Maximum atomic spin moments were calculated for 12 crystals that contain niobium with LDA in SIESTA and are collected below. Before the runs, all structures had been relaxed with PBE+D3(BJ). The mean atomic mass needs no calculation and is given from the formula.

<table>
<tr><th>crystal</th><th>mean atomic mass (u)</th><th>max. spin moment of an atom (μB)</th></tr>
<tr><td>NbVS4 (Pm)</td><td>45.35</td><td>0.01</td></tr>
<tr><td>NbFeS4 (P-6m2)</td><td>46.17</td><td>1.45</td></tr>
<tr><td>NbVMo2S8 (P-6m2)</td><td>49.35</td><td>0.30</td></tr>
<tr><td>NbVSn2S8 (P2/m)</td><td>53.15</td><td>1.28</td></tr>
<tr><td>Nb2VWS8 (P3m1)</td><td>56.42</td><td>0.51</td></tr>
<tr><td>NbReMo2S8 (P-6m2)</td><td>60.62</td><td>0.00</td></tr>
<tr><td>NbReS4 (P-6m2)</td><td>67.89</td><td>0.00</td></tr>
<tr><td>NbVSe4 (P-6m2)</td><td>76.62</td><td>0.82</td></tr>
<tr><td>NbReSe2S2 (P3m1)</td><td>83.53</td><td>0.00</td></tr>
<tr><td>NbVSn2Se8 (P2/m)</td><td>84.42</td><td>1.46</td></tr>
<tr><td>NbMoTeSe3 (P3m1)</td><td>92.23</td><td>0.00</td></tr>
<tr><td>NbVSn2Te8 (P2/m)</td><td>116.84</td><td>1.65</td></tr>
</table>

Mean atomic mass versus maximum atomic spin moment: no discernible pattern.